Films with (10-10) faces: surface energy, band gap and mean nearest-neighbour distance

Calculations with PBE, carried out in GPAW 26.7.0, yielded the surface energy, band gap and mean nearest-neighbour distance of the 7 films with (10-10) faces shown in the table.

```
crystal	crystal structure	film	surface energy (J/m²)	band gap (eV)	mean nearest-neighbour distance (Å)
Li5Bi(10-10)	R32	9.1 Å	0.385	0.0	2.81
Al(10-10)	hcp	7.4 Å	0.803	0.0	2.85
Al3Cu2(10-10)	P-3m1	14.4 Å	1.354	0.0	2.48
AlAs(10-10)	wurtzite	10.5 Å	0.621	1.6	2.44
Sc2AlN3(10-10)	P-3m1	5.4 Å	2.436	1.8	1.95
AlN(10-10)	wurtzite	10.8 Å	2.146	2.6	1.85
LiCl(10-10)	wurtzite	10.2 Å	0.197	5.8	2.32
```

A larger band gap is in general accompanied by a smaller mean nearest-neighbour distance. One departure is seen for LiCl(10-10), whose band gap of 5.8 eV is larger than the 1.8 eV of Sc2AlN3(10-10), while its mean nearest-neighbour distance of 2.32 Å is larger than the 1.95 Å of Sc2AlN3(10-10).